For this part of the work we calculated the densities of 12 crystals that contain tantalum, using PBEsol as implemented in SIESTA, and the results are collected in the table below. Unlike the other columns, the mean atomic mass was not calculated but taken from the formula of each crystal.

| crystal | mean atomic mass (u) | density (g/cm³) |
|---|---|---|
| Sr2TaAlO6 (Fm-3m) | 47.9 | 6.743 |
| HfTa2WC4 (R3m) | 96.5 | 14.456 |
| TaSeN (P2_1/c) | 91.3 | 10.523 |
| TaMoSiC (R3m) | 79.2 | 9.845 |
| HfTa2NbO8 (Imm2) | 63.4 | 8.871 |
| Ti2TaNbV4Si8 (Amm2) | 49.9 | 5.879 |
| Ti2TaRu3 (P4/mmm) | 96.6 | 10.973 |
| TaW3 (Cu3Au type) | 183.1 | 18.381 |
| ScTaO4 (Cmc2_1) | 48.3 | 6.409 |
| TaNbN2 (P-6m2) | 75.5 | 11.748 |
| Ti2TaAg3 (P4/mmm) | 100.0 | 10.102 |
| ZrTiTa2Si4 (Pmmm) | 76.7 | 8.121 |

Among these crystals, TaW3 has the highest density, at 18.381 g/cm³, while Ti2TaNbV4Si8 has the lowest, at 5.879 g/cm³. Looking across the table, the density and the mean atomic mass mostly move together, so that a higher density usually comes with a higher mean atomic mass. This tendency does not hold everywhere. TaNbN2 has a higher density than Ti2TaAg3 (11.748 g/cm³ against 10.102 g/cm³), yet its mean atomic mass of 75.5 u is lower than the 100.0 u of Ti2TaAg3. Although the atoms of Ti2TaAg3 are heavier, it is the less dense of the two because they take up more room, with a volume per atom of 16.4 Å³ against 10.7 Å³ for TaNbN2. Since density is the mean atomic mass divided by the volume per atom, the larger volume accounts for the result. Another pair that departs from the tendency is Sr2TaAlO6 and Ti2TaNbV4Si8. Although the density of Sr2TaAlO6 is higher, at 6.743 g/cm³ compared with 5.879 g/cm³, its mean atomic mass is lower, with 47.9 u against 49.9 u for Ti2TaNbV4Si8. That Ti2TaNbV4Si8 is less dense than Sr2TaAlO6 even though its atoms are heavier follows from the volume per atom, 14.1 Å³ for Ti2TaNbV4Si8 against 11.8 Å³ for Sr2TaAlO6. With density given by mass over volume per atom, the larger volume of Ti2TaNbV4Si8 settles the comparison.